## Table of lattice parameter c and formation energy for crystals of space group I2_12_12_1

These are calculated values, not measured ones: lattice parameter c and formation energy for 9 crystals of space group I2_12_12_1, computed with PET-OMat-S+D3(BJ) using UPET.

```
crystal,c (Å),formation energy (eV/atom)
AlGaBiSb,12.493,0.0443
CdAsP,8.267,-0.0118
MgGeSbAs,11.610,-0.0818
InAgSeS,11.548,-0.4213
GaAgSeS,10.682,-0.4841
ZnCdSeS,11.629,-0.6736
AlAgSeS,10.592,-0.6878
ScAgTeS,11.935,-0.8582
MgZnSeS,11.239,-1.0464
```

Sorting by formation energy does not put the lattice parameter c in any recognizable order. Of all entries, AlGaBiSb has the highest formation energy (0.0443 eV/atom), while the formation energy of MgZnSeS is lowest (-1.0464 eV/atom).